Below, 12 crystals that contain carbon are listed together with their Debye temperature, volume per atom and density. All values were obtained from calculations with PET-MAD-S 1.6 in UPET.

```
crystal      structure  elastic Debye temperature (K)  volume per atom (Å³)  density (g/cm³)
Ta3WC2            P3m1                            400                  13.4           15.461
Ta2C             P-31m                            420                  13.7           15.100
Ta2C         CdI2 type                            398                  13.8           14.971
TiTa5C6           C2/m                            509                  10.9           12.955
Ta2Nb2CN3         P3m1                            609                  11.1           11.288
Zr3Hf3CN5         P31m                            573                  11.9           10.337
TiWC2             Pmm2                            620                  10.5           10.075
Zr3Hf2SiCN3       Imm2                            527                  13.6            8.710
Ta2Si2Ge3C        Cmm2                            179                  16.6            8.123
Si2Ge3C           Imm2                            471                  17.6            4.500
MgCd2C3N6         C2/m                            403                  12.4            4.125
SiC3N4              Pm                           1334                   7.4            3.363
```

The Debye temperature ranges from 179 K for Ta2Si2Ge3C to 1334 K for SiC3N4. A general tendency is observed for the Debye temperature to fall as the volume per atom rises. An exception is formed by Si2Ge3C and Ta3WC2: Si2Ge3C has the larger volume per atom (17.6 Å³ against 13.4 Å³), yet its Debye temperature is higher (471 K against 400 K). A further exception is formed by Zr3Hf3CN5 and TiTa5C6: Zr3Hf3CN5 has the larger volume per atom of the two (11.9 Å³ against 10.9 Å³), yet its Debye temperature is higher than that of TiTa5C6 (573 K against 509 K). Crystals that contain nitrogen, 5 in number, average 689 K in Debye temperature, while the remaining crystals average 428 K.